**Band gap and basal-plane phonon-limited electron mobility at 300 K of crystals that contain selenium**

The table below lists the band gap and basal-plane phonon-limited electron mobility at 300 K of 6 crystals that contain selenium, calculated with r2SCAN in VASP. Mobilities combine HSE06 bands (VASP) with GGA electron–phonon couplings (Quantum ESPRESSO). Unlike the other columns, the mean atomic mass comes from the formula alone and not from the calculations.

| crystal | structure | band gap (eV) | mean atomic mass (u) | basal-plane phonon-limited electron mobility at 300 K (cm²/(V s)) |
|---|---|---|---|---|
| Sr2TeSe | R-3m | 2.18 | 95 | 56.7 |
| Zn2BeSeS2 | I-4m2 | 2.97 | 47 | 458.6 |
| MgSe | NiAs type | 3.11 | 52 | 115.4 |
| ZrSeO | P4/nmm | 1.01 | 62 | 237.7 |
| Sr2SeS | P4/mmm | 2.76 | 72 | 49.4 |
| MgZn2SeS2 | P3m1 | 2.27 | 50 | 392.4 |

At 458.6 cm²/(V s), the basal-plane phonon-limited electron mobility at 300 K of Zn2BeSeS2 is the highest listed, whereas that of Sr2SeS, at 49.4 cm²/(V s), is the lowest. The mean atomic mass and the basal-plane phonon-limited electron mobility at 300 K largely move against each other, and a lower basal-plane phonon-limited electron mobility at 300 K is found mostly among the crystals whose mean atomic mass is higher. Among the crystals that break the pattern are Sr2TeSe and Sr2SeS, where a higher mean atomic mass for Sr2TeSe (95 u against 72 u) goes with a higher basal-plane phonon-limited electron mobility at 300 K (56.7 cm²/(V s) against 49.4 cm²/(V s)).